The table below lists the mean nearest-neighbour distance and density of 13 crystals that contain selenium, as calculated with SevenNet-0 in SevenNet 0.13.0.

```
crystal               mean nearest-neighbour distance (Å)  density (g/cm³)
Th2SeSO2 (P4mm)                                      2.63            8.970
Pb5Te3Se2 (C2/m)                                     3.14            7.864
GdAgSeO (I4_1md)                                     2.40            7.577
ZrSeO (P4/nmm)                                       2.45            6.702
TaNb3Se8 (P2/m)                                      2.58            6.423
Y4NbBi2SbSe14 (C2/m)                                 2.77            5.547
Cd2TeSe (Pmn2_1)                                     2.74            5.420
Sn3SeS2 (Immm)                                       2.92            5.323
Sc2Se3 (Pnma)                                        2.74            5.064
ScInSe2 (R3m)                                        2.86            5.017
Sc2SeO2 (I4/mmm)                                     2.30            4.454
Ca2SbPSe6 (Fm-3m)                                    2.69            4.340
Mg4Te2SeS (C2/m)                                     2.78            4.170
```

Of all entries, the density is highest for Th2SeSO2 and lowest for Mg4Te2SeS, the values being 8.970 g/cm³ and 4.170 g/cm³ respectively. Within this table, the density and the mean nearest-neighbour distance show no clear relation to each other. For the subset of 4 crystals that contain oxygen, the average density amounts to 6.926 g/cm³, whereas the other crystals give an average of 5.463 g/cm³.

The calculations do not show that every one of these crystals can be produced, and a number of them are purely hypothetical.